# Table of bulk modulus, minimum direct gap and longitudinal speed of sound for crystals that contain aluminium

The table lists 18 crystals that contain aluminium with their bulk modulus, minimum direct gap and longitudinal speed of sound. All values were calculated with PBE in the unnamed code.

\begin{tabular}{lrrrr}
\hline
crystal & structure & bulk modulus (GPa) & minimum direct gap (eV) & longitudinal speed of sound (km/s) \\
\hline
GaAlSb2 & Cm & 47 & 0.29 & 4.3 \\
Al3InSb2P2 & Cm & 58 & 0.93 & 5.1 \\
AlGa2As2P & Pm & 68 & 0.99 & 5.4 \\
Al4SbAs2P & Cm & 65 & 0.99 & 5.7 \\
La2ScAlO6 & R3 & 122 & 4.13 & 5.9 \\
Al4SbAsP2 & R3m & 67 & 0.61 & 6.1 \\
Al2AsP & P3m1 & 74 & 1.87 & 6.6 \\
Al2AsP & R3m & 75 & 2.12 & 6.6 \\
Al2AsP & C2 & 75 & 1.51 & 6.6 \\
Al6As3P2N & P31m & 84 & 0.72 & 6.7 \\
Al2Ga3InN6 & Cm & 168 & 1.67 & 7.5 \\
Y2ScAlO6 & P-6m2 & 160 & 3.14 & 7.6 \\
YAlO3 & cubic perovskite & 200 & 3.45 & 8.5 \\
ScAlO3 & P4/mbm & 198 & 2.27 & 9.3 \\
ScAlO3 & cubic perovskite & 201 & 2.25 & 9.5 \\
ScAl3O6 & R3 & 206 & 5.20 & 9.6 \\
Sc3AlN4 & I4/mmm & 205 & 0.40 & 9.9 \\
Sc3Al2N5 & Immm & 213 & 1.13 & 9.9 \\
\hline
\end{tabular}

- The highest bulk modulus in the table belongs to Sc3Al2N5, at 213 GPa. The lowest belongs to GaAlSb2, at 47 GPa.
- In most cases, the crystal with the higher longitudinal speed of sound also has the higher bulk modulus. Some pairs break this pattern.
- Against the trend, the bulk modulus of Al2AsP (P3m1) is lower than that of La2ScAlO6, at 74 GPa against 122 GPa. This holds although the longitudinal speed of sound of Al2AsP (P3m1) is higher, at 6.6 km/s against 5.9 km/s.
- Split the table by whether the crystals contain phosphorus. The 8 that do have a mean bulk modulus of 71 GPa. The others average 172 GPa.

Some crystals in this list exist only on paper. The calculations do not show whether they can be made.